Listed below are 10 crystals of space group P-6m2 that contain nitrogen with their formation energy and density of states near the Fermi level, as obtained from r2SCAN+rVV10 calculations in VASP. The mean atomic mass follows directly from the formula of each crystal and is not a result of the calculations.

| crystal | mean atomic mass (u) | formation energy (eV/atom) | DOS within 0.2 eV of the Fermi level (states/eV per atom) |
|---|---|---|---|
| ZnSi4PbN2 | 51.62 | 0.1568 | 0.362 |
| ZrCrN2 | 42.81 | -1.0943 | 0.342 |
| Ga2IN | 70.09 | -0.0291 | 0.154 |
| ScV2BrN2 | 42.46 | -1.1422 | 0.703 |
| Ti4ZnPbN2 | 61.51 | -1.1225 | 0.564 |
| ZnSn4PbN2 | 96.93 | 0.3114 | 0.291 |
| TaW2N3 | 98.44 | -0.6312 | 0.401 |
| ZnGe4PbN2 | 73.89 | 0.3585 | 0.366 |
| ZrVN2 | 42.55 | -1.4928 | 0.482 |
| Al2IN | 48.72 | -0.3438 | 0.155 |

Where the formation energy is higher, the mean atomic mass is mostly higher as well. The tendency does not hold in every case. Compare ZnSi4PbN2 and TaW2N3: the former has the higher formation energy (0.1568 eV/atom against -0.6312 eV/atom), but its mean atomic mass is lower (51.62 u against 98.44 u). Along the series ZnSi4PbN2 0.1568 eV/atom, ZnGe4PbN2 0.3585 eV/atom, ZnSn4PbN2 0.3114 eV/atom, the formation energy does not change monotonically down the group. Of all entries, ZnGe4PbN2 has the highest formation energy, 0.3585 eV/atom, and ZrVN2 the lowest formation energy, -1.4928 eV/atom. Among the 4 crystals that contain lead, the formation energy averages -0.0740 eV/atom. The other crystals average -0.7889 eV/atom.